**Results for films that contain copper: electron affinity, ionisation energy and minimum direct gap**

For 18 films that contain copper, the electron affinity, ionisation energy and minimum direct gap given here were obtained from calculations with PBEsol, performed in Quantum ESPRESSO.

| crystal | crystal structure | film | electron affinity (eV) | ionisation energy (eV) | minimum direct gap (eV) |
|---|---|---|---|---|---|
| TaCuO3(11-20) | R-3c | 7.8 Å | 4.337 | 5.709 | 1.38 |
| ZrCu2WO6(11-20) | R-3 | 10.4 Å | 4.715 | 5.671 | 0.99 |
| Cu3AuO2(0001) | R-3m | 5.8 Å | 5.120 | 5.569 | 0.60 |
| AlIn2Cu3O6(100) | C2/m | 5.1 Å | 4.469 | 5.528 | 1.13 |
| GaCu2BS4(100) | I-4 | 10.2 Å | 4.551 | 5.506 | 1.13 |
| Cu5Br2Cl3(110) | – | 9 Å, Br at the surface | 4.056 | 5.122 | 1.07 |
| Cu2AgCl3(100) | I-4m2 | 5.7 Å | 3.935 | 5.063 | 1.13 |
| Ga2Cu2Te3S(110) | – | 8 Å, S at the surface | 4.062 | 5.019 | 0.99 |
| InCd2CuS4(100) | I-42m | 5.6 Å | 3.861 | 4.991 | 1.48 |
| Ga2Cu2Te3Se(110) | – | 8 Å, Se at the surface | 3.994 | 4.907 | 1.00 |
| GaCuTe2(110) | – | 8 Å, Te at the surface | 3.919 | 4.733 | 1.08 |
| AlInCu2O4(11-20) | R-3m | 6.1 Å | 4.270 | 4.640 | 0.37 |
| Cu2SiSeS2(010) | Imm2 | 22.0 Å | 4.265 | 4.582 | 0.37 |
| InCuO2(11-20) | P6_3/mmc | 8.3 Å | 4.272 | 4.576 | 0.31 |
| CuScO2(11-20) | P6_3/mmc | 6.4 Å | 2.112 | 4.389 | 2.28 |
| Cs2NbCuSe4(100) | Fddd | 5.7 Å | 3.662 | 3.894 | 0.24 |
| SrCu2S2(100) | I4/mmm | 11.2 Å | 3.502 | 3.830 | 0.38 |
| Cs4CuRhC4(11-20) | P-3m1 | 8.4 Å | 1.396 | 2.031 | 0.70 |

A higher ionisation energy is, for the most part, accompanied by a larger electron affinity. One deviation concerns Cu2AgCl3(100) and InCuO2(11-20). The ionisation energy is higher for Cu2AgCl3(100), at 5.063 eV against 4.576 eV, but the electron affinity of Cu2AgCl3(100), 3.935 eV, is smaller than that of InCuO2(11-20), 4.272 eV. The largest electron affinity in the table belongs to Cu3AuO2(0001), with 5.120 eV. The smallest electron affinity is that of Cs4CuRhC4(11-20), with 1.396 eV.